Crystals of space group Pbcn: formation energy, volume per atom, minimum direct gap and density

This page collects calculated formation energy, volume per atom, minimum direct gap and density for 12 crystals of space group Pbcn. The calculations used r2SCAN as implemented in VASP 6.6.1.

| crystal | formation energy (eV/atom) | volume per atom (Å³) | minimum direct gap (eV) | density (g/cm³) |
|---|---|---|---|---|
| Ga2O3 | -2.04 | 9.453 | 3.32 | 6.6 |
| PbSe2 | -0.34 | 31.375 | 0.48 | 6.4 |
| GeO2 | -1.83 | 9.171 | 2.72 | 6.3 |
| Y2O3 | -3.88 | 14.102 | 4.90 | 5.3 |
| TiSe2 | -1.19 | 22.118 | 0.29 | 5.2 |
| ZnF2 | -2.59 | 11.389 | 4.35 | 5.0 |
| SiO2 | -2.86 | 7.660 | 6.72 | 4.3 |
| TiO2 | -3.36 | 10.263 | 3.04 | 4.3 |
| CdCl2 | -1.32 | 24.665 | 3.20 | 4.1 |
| Sc2O3 | -3.82 | 11.396 | 4.18 | 4.0 |
| TiS2 | -1.41 | 19.158 | 0.63 | 3.2 |
| CaCl2 | -2.72 | 27.794 | 6.32 | 2.2 |

At the two ends of the minimum direct gap range are SiO2, with 6.72 eV, and TiSe2, with 0.29 eV. Crystals with a larger minimum direct gap mostly have a lower formation energy. The tendency does not hold for ZnF2 and TiO2. With a minimum direct gap of 4.35 eV against 3.04 eV, ZnF2 still has a formation energy of -2.59 eV/atom, which is higher than the -3.36 eV/atom of TiO2. Averaged over the 3 crystals that contain titanium, the minimum direct gap is 1.32 eV. For the rest it is 4.02 eV.